Listed below are the elastic constant C12 and formation energy of 10 crystals that contain cadmium. All values are calculated, with LDA as the method and CP2K 2026.2 as the program.

```
crystal       structure  C12 (GPa)  formation energy (eV/atom)
Al2CdSnO6         P-3m1     128.23                     −2.2372
CdBiO3               R3     128.57                     −1.0879
CdSe        zinc blende      49.74                     −0.5302
Ti3CdC            Pm-3m      77.21                     −0.5259
GaCd2AgSe4        I-42m      54.21                     −0.4655
Cd2TeSe             R3m      39.13                     −0.4322
CdPbTeSe            R3m      42.10                     −0.3807
ZnCdTe2            P3m1      37.24                     −0.3735
CdSnTeSe         P4/mmm      55.91                     −0.3183
CdSnSb2           I-42d      37.08                     −0.0006
```

On the whole, formation energy and elastic constant C12 move in opposite directions across the table, although individual crystals depart from this. One departure from the trend concerns CdSnTeSe and Cd2TeSe. With a formation energy of −0.3183 eV/atom, CdSnTeSe lies above Cd2TeSe at −0.4322 eV/atom, but its elastic constant C12, 55.91 GPa, is higher than that of Cd2TeSe, 39.13 GPa. The highest elastic constant C12 in the table belongs to CdBiO3 (128.57 GPa), the lowest to CdSnSb2 (37.08 GPa).